Calculations with PBE in VASP 6.6.1 gave the density, formation energy, maximum atomic spin moment and mean nearest-neighbour distance listed here for 12 crystals that contain cobalt.

```
crystal,structure,density (g/cm³),formation energy (eV/atom),max. spin moment of an atom (μB),mean nearest-neighbour distance (Å)
TiNb3Co8,P-4m2,8.815,-0.1991,0.3,2.4927
SrCoO2,P4/mmm,5.564,-1.8078,1.8,2.1039
Fe4Co3Pd,P4/mmm,8.657,-0.0001,2.8,2.4683
VCo2,CdI2 type,8.134,0.0566,1.0,2.4995
Nb2CoRu,P4/mmm,9.407,-0.1402,1.3,2.6871
Fe2CoNi,P4mm,8.397,0.0218,2.5,2.4631
Co2SiGe,Pmma,7.439,-0.1841,0.6,2.3872
MgCoO2,P3m1,3.975,-1.6482,2.5,1.9811
CoIr,P4mm,16.290,0.0519,1.8,2.5637
InFe2Co4Ge,R-3m,8.812,-0.0611,2.9,2.4482
CoNi2Cu2,R3m,8.931,0.0329,1.7,2.4861
Al2CoNi2Pt,P4mm,9.469,-0.4384,1.2,2.4848
```

- Across the table, the mean nearest-neighbour distance tends to be larger in crystals whose density is higher.
- InFe2Co4Ge and VCo2 go against this tendency. The density of InFe2Co4Ge is higher (8.812 g/cm³ against 8.134 g/cm³), yet its mean nearest-neighbour distance is smaller: 2.4482 Å against 2.4995 Å.
- Of all entries, Nb2CoRu has the largest mean nearest-neighbour distance (2.6871 Å) and MgCoO2 the smallest (1.9811 Å).

Measured volumes are usually slightly smaller than those from PBE, and measured densities slightly higher.